## Band gaps for a set of crystals that contain silicon

For 13 crystals that contain silicon, the table gives band gaps. The values come from LDA calculations that I run in GPAW. The geometries are those relaxed with r2SCAN, a separate step with another method. The mean atomic mass is taken from the formula, not from the calculations.

```
crystal      structure  mean atomic mass (u)  band gap (eV)
Ti2VMoSi4         Pmmm                    44           0.00
Si4GeC5           P3m1                    25           1.64
TaWSi3Ge            Cm                    87           0.00
ZrCu2Si2        I4/mmm                    55           0.00
SnSiO4            R-3m                    35           2.71
Si2Ge3SnN8          Pm                    36           2.29
HfSi2GeO8          P-1                    36           2.68
TiSiO4              Cc                    23           4.03
SiSnPb2As4         I-4                   108           0.15
Ni2Mo2SiGe3         Pm                    69           0.00
CoPdPt2Si4          Pm                    83           0.00
SiSe2           rutile                    62           0.00
Si3Ge              R3m                    39           0.43
```

Of the crystals in the table, 3 contain oxygen. Their mean band gap is 3.14 eV, against 0.45 eV for the others. I see a tendency for the mean atomic mass to be lower in crystals whose band gap is larger. SiSnPb2As4 and Ti2VMoSi4 go against this: SiSnPb2As4 has the larger band gap (0.15 eV against 0.00 eV), yet its mean atomic mass is higher, 108 u against 44 u.

Keep in mind that LDA tends to give smaller band gaps than measurements do.